Data for crystals that contain hafnium: calculated net spin moments per atom

This table collects calculated net spin moments per atom for 10 crystals that contain hafnium. The method throughout is PBE, and the program is VASP. The mean atomic mass is not a result of the calculations. It follows directly from the chemical formula.

```
crystal          structure  net moment per atom (μB)  mean atomic mass (u)
HfCr2Pd9            I4/mmm                     0.000                 103.4
Hf2CoSi3Ge            Cmcm                     0.000                  81.8
HfV2Sn3               Cmcm                     0.001                 106.1
Hf3Co2Cu2Sn4          C2/m                     0.058                 114.1
HfTa3Mn2Sb2             Pm                     0.352                 134.3
ZrHf2CrN4             Pmm2                     0.314                  69.5
HfV3O8                  Pm                     0.250                  38.3
SrHfFe2O6               R3                     0.000                  47.4
Hf8Ti2FeGe7          P-31m                     0.095                 116.0
HfVSi         half-Heusler                     1.272                  85.8
```

Knowing the mean atomic mass of a crystal here tells one little about its net spin moment per atom.